Calculations with SIESTA 5.4.2 at the PBEsol level furnish the density of states near the Fermi level and work function of the 10 films that contain carbon collected in the following table.

| crystal | crystal structure | film | DOS within 0.2 eV of the Fermi level (states/eV per atom) | work function (eV) |
|---|---|---|---|---|
| TaC(001) | rock salt | 6.7 Å | 0.34 | 3.453 |
| LaRh2B2C(100) | I4/mmm | 7.7 Å | 0.35 | 3.773 |
| Zr3Co2PtB3C3(100) | – | 10 Å, Pt at the surface | 0.40 | 4.410 |
| Zr2SiC(010) | Pmc2_1 | 15.1 Å | 0.40 | 3.634 |
| CsC8(10-10) | P6/mmm | 12.9 Å | 0.46 | 2.252 |
| Nb2CN(11-20) | R-3m | 9.4 Å | 0.49 | 3.492 |
| Ti2CN(11-20) | R-3m | 6.0 Å | 0.56 | 3.423 |
| CuRuBC(010) | Amm2 | 7.0 Å | 0.69 | 4.809 |
| Ta2C(11-20) | R-3m | 7.7 Å | 0.83 | 3.525 |
| ZrNb3C2(100) | – | 11 Å, Zr at the surface | 0.83 | 2.438 |

Within this table, the work function and the density of states near the Fermi level show no clear relation to one another. Consider TaC(001) and Ti2CN(11-20). Their work functions are nearly equal, 3.453 eV against 3.423 eV, whereas their densities of states near the Fermi level, 0.34 states/eV per atom against 0.56 states/eV per atom, are not.